### Table of electron affinity and band gap for films that contain scandium

Below are the electron affinity and band gap of 7 films that contain scandium. Every value was computed with HSE06 using the unnamed code. For the structures, we used geometries relaxed with r2SCAN.

| crystal | crystal structure | film | electron affinity (eV) | band gap (eV) |
|---|---|---|---|---|
| Sc2BiP(11-20) | P6_3/mmc | 5.7 Å | 4.059 | 0.349 |
| Sc2InN3(10-10) | P-3m1 | 11.1 Å | 3.178 | 0.837 |
| ScInN2(11-20) | R-3m | 8.2 Å | 3.394 | 0.914 |
| YSc4N5(100) | C2/m | 18.8 Å | 3.124 | 1.155 |
| ScInCu2O4(11-20) | P-3m1 | 8.1 Å | 3.189 | 1.718 |
| Sc2GaN3(100) | Cmc2_1 | 16.1 Å | 1.538 | 1.861 |
| ScGaCu2O4(11-20) | P-3m1 | 4.6 Å | 2.802 | 2.143 |

A larger electron affinity tends to go with a smaller band gap, although not in every case. This does not hold for ScInN2(11-20) and Sc2InN3(10-10). The electron affinity of ScInN2(11-20) is larger (3.394 eV against 3.178 eV), but its band gap of 0.914 eV is larger than the 0.837 eV of Sc2InN3(10-10). In this set, Sc2BiP(11-20) has the smallest band gap, at 0.349 eV, and ScGaCu2O4(11-20) the largest band gap, at 2.143 eV.